Calculated Fermi velocity, net spin moment per atom and density of states near the Fermi level for crystals with the Heusler structure

Here are 6 crystals with the Heusler structure with their Fermi velocity, net spin moment per atom and density of states near the Fermi level, calculated with LDA (VWN) using FLEUR. Relaxation of the structures was done earlier, with r2SCAN. Unlike the other columns, the mean atomic mass is simply worked out from the formula.

| crystal | mean Fermi velocity (×10⁵ m/s) | net moment per atom (μB) | DOS within 0.2 eV of the Fermi level (states/eV per atom) | mean atomic mass (u) |
|---|---|---|---|---|
| CoCu2Sn | 3.70 | 0.193 | 0.84 | 76.18 |
| CdCo2Ge | 2.43 | 0.057 | 0.91 | 75.73 |
| MnCo2Ge | 4.78 | 1.248 | 0.34 | 61.36 |
| CrCo2Ge | 1.68 | 0.992 | 0.72 | 60.62 |
| TiCo2Ge | 1.92 | 0.400 | 0.81 | 59.59 |
| AlFeCo2 | 5.10 | 1.214 | 0.35 | 50.17 |

The order by net spin moment per atom is the exact reverse of the order by density of states near the Fermi level, for every crystal. Of all the crystals here, MnCo2Ge has the largest net spin moment per atom (1.248 μB) and CdCo2Ge the smallest (0.057 μB).